Band gap on the k-point mesh, volume per atom and net spin moment per atom of crystals of space group Cmm2

Below are the calculated band gap on the k-point mesh, volume per atom and net spin moment per atom of 13 crystals of space group Cmm2. The calculations used PBE+U as implemented in VASP 6.6.1. Gaps under 0.1 eV are given as zero. The mean atomic mass depends only on the formula of a crystal and is therefore not part of the calculated results.

| crystal | gap on the k-point mesh (eV) | volume per atom (Å³) | mean atomic mass (u) | net moment per atom (μB) |
|---|---|---|---|---|
| GdMn4Fe2Sn6 | 0.0 | 18.0 | 92 | 0.5 |
| Ta2CoPb3O9 | 0.0 | 13.8 | 79 | 0.2 |
| ZrCr4Pb5O15 | 0.6 | 13.2 | 63 | 0.0 |
| Ba3TiMn2O9 | 0.0 | 12.9 | 48 | 0.4 |
| BaYCr3O7 | 0.7 | 14.7 | 41 | 0.8 |
| VCoAgF6 | 1.9 | 13.8 | 37 | 0.0 |
| SrYV3O7 | 1.2 | 15.1 | 37 | 0.0 |
| SrGdAl3O7 | 4.1 | 13.5 | 36 | 0.6 |
| Fe2CoMo3O12 | 1.4 | 11.2 | 36 | 0.2 |
| Nb2VCoO8 | 1.2 | 11.5 | 35 | 0.0 |
| LiCr2SbO6 | 0.3 | 12.6 | 33 | 0.4 |
| VFe2As3O12 | 0.2 | 10.2 | 32 | 0.1 |
| LiCoCuF6 | 0.0 | 11.1 | 27 | 0.1 |

In this table, band gap on the k-point mesh and mean atomic mass show no clear relation to each other.